### Table of maximum atomic spin moment, Fermi velocity and degree of spin polarisation near the Fermi level for crystals of space group Fm-3m

The table lists the calculated maximum atomic spin moment, Fermi velocity and degree of spin polarisation near the Fermi level of 14 crystals of space group Fm-3m, obtained with PBE in FLEUR MaX-R8.1. Mean atomic masses are taken from the formulas, not from the calculations.

```
crystal  max. spin moment of an atom (μB)  mean Fermi velocity (×10⁵ m/s)  mean atomic mass (u)  degree of spin polarisation (%)
Ni3Ag                                 0.6                           1.862                    71                               74
Ni3Pd                                 0.7                           2.208                    71                               69
FeAg3                                 3.0                           3.930                    95                               63
Fe3Pb                                 2.7                           2.990                    94                               51
AlFe3                                 2.4                           2.542                    49                               48
FeCu3                                 2.8                           4.352                    62                               46
FePd3                                 3.4                           3.036                    94                               45
GaFe3                                 2.4                           2.569                    59                               45
Fe3Sn                                 2.6                           3.302                    72                               45
Mn3Al                                 1.0                           1.520                    48                               21
Mn3Ga                                 1.2                           1.482                    59                               15
TaFe3                                 2.6                           3.239                    87                               11
Fe3Si                                 2.5                           2.575                    49                                9
Fe3Co                                 2.7                           3.682                    57                                8
```

Where the maximum atomic spin moment is larger, the Fermi velocity is mostly higher as well. Against this tendency, FePd3 has a larger maximum atomic spin moment than Fe3Co (3.4 μB and 2.7 μB) and still a lower Fermi velocity (3.036 ×10⁵ m/s and 3.682 ×10⁵ m/s).